# The Young's modulus and Poisson's ratio of crystals of space group P3m1 that contain oxygen from calculation

The table lists the Young's modulus and Poisson's ratio of 10 crystals of space group P3m1 that contain oxygen, calculated with PBEsol in the unnamed code. The mean atomic mass is not a calculated result but follows directly from the chemical formula.

| crystal | Young's modulus (GPa) | mean atomic mass (u) | Poisson's ratio |
|---|---|---|---|
| NbVCO | 339.08 | 42.96 | 0.29 |
| ZrHfCO | 324.75 | 74.43 | 0.25 |
| Sr3ZrTiRuO9 | 244.70 | 43.13 | 0.27 |
| Mg3Zn2CdO6 | 205.15 | 34.34 | 0.29 |
| NbAlCO | 163.37 | 36.97 | 0.32 |
| MgZn2O3 | 114.52 | 33.84 | 0.36 |
| MgZn5O6 | 112.87 | 37.27 | 0.37 |
| Zn5CdO6 | 93.45 | 44.61 | 0.38 |
| MgCdO2 | 79.15 | 42.18 | 0.38 |
| CaZnO2 | 64.82 | 34.36 | 0.39 |

The lowest Poisson's ratio, 0.25, belongs to ZrHfCO, and the highest, 0.39, to CaZnO2. Ordered by Young's modulus, the crystals fall roughly into the reverse order of Poisson's ratio.

The trend does not hold for NbVCO relative to Sr3ZrTiRuO9. The Young's modulus is higher for NbVCO (339.08 GPa) than for Sr3ZrTiRuO9 (244.70 GPa), while the Poisson's ratio is higher for NbVCO (0.29) than for Sr3ZrTiRuO9 (0.27). Crystals that contain carbon, 3 in number, average 0.29 in Poisson's ratio, while the remainder average 0.35.